The band gap and maximum atomic spin moment of 11 crystals that contain manganese were calculated with HSE06 in VASP 6.6.1, and the results are collected in the following table. Prior to these calculations, all structures were relaxed with r2SCAN. No calculation is needed for the mean atomic mass, which follows from the composition given by the formula.

```
crystal	structure	band gap (eV)	max. spin moment of an atom (μB)	mean atomic mass (u)
MnSeO4	Cmcm	2.77	4.596	32.98
Mn2CdSe2S	Imm2	1.58	4.521	68.71
MnGaTe2I	P2/m	0.41	4.501	101.35
MnZnS2	P3m1	2.35	4.479	46.11
MnAu2Sn	Heusler	0.00	4.377	141.90
MnPt3	Cu3Au type	0.00	4.266	160.04
LaMnO3	R-3c	0.00	3.890	48.37
MnNi2O4	spinel	0.00	3.787	33.76
Sr3Mn2O5	Immm	0.00	3.681	45.27
SrMn2BiO6	I4mm	0.00	3.479	50.25
MnB2	P6/mmm	0.00	3.464	25.52
```

The maximum atomic spin moment ranges from 3.464 μB for MnB2 to 4.596 μB for MnSeO4. Maximum atomic spin moment and band gap are positively correlated in this set: crystals whose maximum atomic spin moment is larger mostly have a larger band gap. Compared with MnZnS2, Mn2CdSe2S combines a larger maximum atomic spin moment (4.521 μB versus 4.479 μB) with a smaller band gap (1.58 eV versus 2.35 eV), contrary to the tendency stated above.